Crystals that contain oxygen, calculated minimum direct gap and effective electron mass

The table lists minimum direct gap and effective electron mass for 10 crystals that contain oxygen, calculated with RPBE in GPAW. The crystal structures had been relaxed with PBEsol before these calculations.

```json
[
  {"crystal": "MgCd4O5 (I-4)", "minimum direct gap (eV)": 0.4, "electron mass (mₑ)": 0.1},
  {"crystal": "ZrHfO4 (Pc)", "minimum direct gap (eV)": 4.0, "electron mass (mₑ)": 1.4},
  {"crystal": "TiGe3O6 (P4/mmm)", "minimum direct gap (eV)": 2.0, "electron mass (mₑ)": 0.3},
  {"crystal": "HfGeO4 (P-42_1m)", "minimum direct gap (eV)": 2.7, "electron mass (mₑ)": 0.4},
  {"crystal": "TiPb3O6 (P4/mmm)", "minimum direct gap (eV)": 0.9, "electron mass (mₑ)": 0.2},
  {"crystal": "MgTa2O6 (P-42_1m)", "minimum direct gap (eV)": 3.4, "electron mass (mₑ)": 1.3},
  {"crystal": "Ga3InO6 (Cm)", "minimum direct gap (eV)": 2.1, "electron mass (mₑ)": 0.2},
  {"crystal": "GeSnO4 (P-42_1m)", "minimum direct gap (eV)": 1.1, "electron mass (mₑ)": 0.2},
  {"crystal": "GaInO3 (P6_3/mmc)", "minimum direct gap (eV)": 1.9, "electron mass (mₑ)": 0.2},
  {"crystal": "Cd2SiGeO6 (R3)", "minimum direct gap (eV)": 2.3, "electron mass (mₑ)": 0.2}
]
```

The minimum direct gap is largest for ZrHfO4 (4.0 eV) and smallest for MgCd4O5 (0.4 eV). On the whole, the minimum direct gap is larger where the effective electron mass is larger. The trend does not hold for TiGe3O6 and Cd2SiGeO6. TiGe3O6 has the larger effective electron mass, 0.3 mₑ against 0.2 mₑ, but its minimum direct gap is smaller, 2.0 eV against 2.3 eV.